**Ionisation energy and minimum direct gap of films with (100) faces**

We now look at 10 films with (100) faces. Their ionisation energy and minimum direct gap, as given below, come from r2SCAN+rVV10 calculations carried out in the unnamed code.

```
crystal	crystal structure	film	ionisation energy (eV)	minimum direct gap (eV)
Si5C(100)	I-4m2	5.4 Å, H-capped	4.25	0.48
LaZnPO(100)	P4/nmm	12.0 Å	4.00	1.39
BiVO4(100)	P4/nbm	11.2 Å	7.32	2.00
InHO2(100)	Pmn2_1	16.7 Å	6.65	2.29
Li3PS4(100)	I-42m	11.1 Å	5.99	2.68
KLaTi2O6(100)	I-42m	10.9 Å	6.51	2.80
Na3LiAgBr2Cl3(100)	Imm2	7.9 Å	5.77	3.08
ZrTiO4(100)	Pmma	9.7 Å	6.69	3.10
TiGeO4(100)	Cmmm	6.4 Å	8.16	3.25
ThHfSi2O8(100)	I-4m2	6.9 Å	7.34	4.71
```

Among these crystals, ThHfSi2O8(100) has the largest minimum direct gap, at 4.71 eV, and Si5C(100) the smallest minimum direct gap, at 0.48 eV. Crystals with a higher ionisation energy mostly have a larger minimum direct gap as well, although this is a tendency rather than a strict rule.

An exception appears with BiVO4(100) and Na3LiAgBr2Cl3(100). The minimum direct gap of BiVO4(100) is smaller (2.00 eV, against 3.08 eV for Na3LiAgBr2Cl3(100)), even though BiVO4(100) has the higher ionisation energy (7.32 eV, against 5.77 eV). BiVO4(100) and ThHfSi2O8(100) have nearly the same ionisation energy (7.32 eV and 7.34 eV), yet their values of minimum direct gap differ clearly: 2.00 eV against 4.71 eV.